The table lists the maximum atomic spin moment and density of states near the Fermi level of 7 films with (001) faces, calculated with r2SCAN+rVV10 in the unnamed code. The crystal structures were relaxed beforehand with a different method, PBEsol.

\begin{tabular}{lrrrr}
\hline
crystal & crystal structure & film & max. spin moment of an atom (μB) & DOS within 0.2 eV of the Fermi level (states/eV per atom) \\
\hline
LaMnSi2(001) & Cmcm & 10.0 Å & 3.165 & 0.439 \\
TiCr2S4(001) & C2/m & 5.3 Å & 2.675 & 0.406 \\
Ti2CrN3(001) & Immm & 4.4 Å & 2.122 & 0.337 \\
CoNiRu(001) & P2\_1/m & 12.3 Å & 1.998 & 1.233 \\
Co2Cu(001) & P2/m & 12.1 Å & 1.968 & 0.643 \\
CoRu(001) & Cmcm & 11.7 Å & 1.856 & 1.255 \\
Co3B(001) & Pnma & 6.5 Å & 1.811 & 0.734 \\
\hline
\end{tabular}

- Crystals with a larger maximum atomic spin moment mostly have a lower density of states near the Fermi level.
- LaMnSi2(001) departs from the tendency relative to Ti2CrN3(001): a larger maximum atomic spin moment (3.165 μB against 2.122 μB) with a higher density of states near the Fermi level (0.439 states/eV per atom against 0.337 states/eV per atom).
- CoNiRu(001) and Co2Cu(001) have nearly the same maximum atomic spin moment (1.998 μB and 1.968 μB) but clearly different densities of states near the Fermi level (1.233 states/eV per atom and 0.643 states/eV per atom).